Crystals of space group R3m that contain chlorine: band gaps

The following table gathers calculated band gaps for 6 crystals of space group R3m that contain chlorine. The calculations were performed in PySCF at the PW91 level. The crystal structures had previously been relaxed with PBE. The column giving the mean atomic mass is derived from the formula, not from the calculations.

```json
[
  {"crystal": "Cs2HfI3Cl3", "band gap (eV)": 2.635, "mean atomic mass (u)": 103.5},
  {"crystal": "Cs2PtI3Cl3", "band gap (eV)": 1.133, "mean atomic mass (u)": 105.3},
  {"crystal": "K2ReBr3Cl3", "band gap (eV)": 1.068, "mean atomic mass (u)": 67.8},
  {"crystal": "Cs2IrI3Cl3", "band gap (eV)": 0.000, "mean atomic mass (u)": 105.0},
  {"crystal": "Cs2RhI3Cl3", "band gap (eV)": 0.000, "mean atomic mass (u)": 95.1},
  {"crystal": "Cs2SnI3Cl3", "band gap (eV)": 0.921, "mean atomic mass (u)": 96.8}
]
```

Knowing the band gap of a crystal in this set would tell one little about its mean atomic mass.